Using VASP with PBEsol, we calculated the density and volume per atom for 14 crystals that contain palladium. The table shows what came out. Unlike the other columns, the mean atomic mass is not calculated here but taken from the formula.

```
crystal    structure  density (g/cm³)  volume per atom (Å³)  mean atomic mass (u)
Be3Pd         I4/mmm             5.71                   9.7                    33
TiPdO3        I4/mcm             6.20                  10.8                    40
K3Pd      Cu3Au type             2.51                  37.0                    56
BePd       CsCl type             8.75                  10.9                    58
PdS           P4_2/m             6.82                  16.9                    69
Cu3Pd     Cu3Au type            10.09                  12.2                    74
TiPd            Pmma             8.49                  15.1                    77
CaPd2Ge2      I4/mmm             7.18                  18.4                    80
Pd3B      Cu3Au type            10.71                  12.8                    83
LaPd3P         I-43m             8.99                  18.1                    98
BaPd2As2      P4/mmm             7.84                  21.2                   100
InPd       CsCl type            10.72                  17.1                   111
InPd       rock salt             9.36                  19.6                   111
TlPd3         I4/mmm            13.49                  16.1                   131
```

- The mean atomic mass and the density mostly rise together here.
- BaPd2As2 and Cu3Pd go against this. Although BaPd2As2 has the higher mean atomic mass of the two, 100 u against 74 u, its density is lower, 7.84 g/cm³ against 10.09 g/cm³.
- The comparison between BaPd2As2 and Cu3Pd is settled by volume. With 21.2 Å³ per atom against 12.2 Å³, the atoms of BaPd2As2 are spread out enough that, despite their greater mass, its density ends up lower, since density is the mean atomic mass divided by the volume per atom.
- TlPd3 has the highest density here, 13.49 g/cm³, while K3Pd has the lowest density, 2.51 g/cm³.